Below are mean nearest-neighbour distance, minimum optical phonon frequency and longitudinal speed of sound for 9 crystals of space group C2/m that contain nitrogen. These are calculated values, obtained with PBE in the unnamed code.

| crystal | mean nearest-neighbour distance (Å) | min. optical phonon at Γ (cm⁻¹) | longitudinal speed of sound (km/s) |
|---|---|---|---|
| AlIn6N7 | 2.230 | -245 | 6.149 |
| Sc4AlInN6 | 2.194 | 126 | 8.569 |
| Sc4AlGaN6 | 2.176 | 121 | 8.943 |
| Sc4AlN5 | 2.187 | 190 | 9.755 |
| Sc6AlN7 | 2.191 | -63 | 9.790 |
| Sc2AlN3 | 2.151 | -73 | 9.954 |
| YSc4AlN6 | 2.216 | -55 | 9.026 |
| YSc4N5 | 2.236 | 175 | 8.999 |
| Ba2SiN2Cl2 | 2.385 | 69 | 3.693 |

Where the longitudinal speed of sound is higher, the mean nearest-neighbour distance is mostly smaller. The tendency does not hold for Sc6AlN7 and Sc4AlGaN6. Here Sc6AlN7 has the higher longitudinal speed of sound, 9.790 km/s against 8.943 km/s, but a larger mean nearest-neighbour distance, 2.191 Å against 2.176 Å. Another case is YSc4N5 compared with Sc4AlInN6. YSc4N5 has the higher longitudinal speed of sound of the two, 8.999 km/s, while Sc4AlInN6 has 8.569 km/s. However, the mean nearest-neighbour distance of YSc4N5 is 2.236 Å, which is larger than the value for Sc4AlInN6, 2.194 Å. For Sc2AlN3 the longitudinal speed of sound is 9.954 km/s, the highest value here. For Ba2SiN2Cl2 it is 3.693 km/s, the lowest value. Imaginary phonon frequencies are given as negative numbers in this table. Where one appears, the structure is not stable in this form.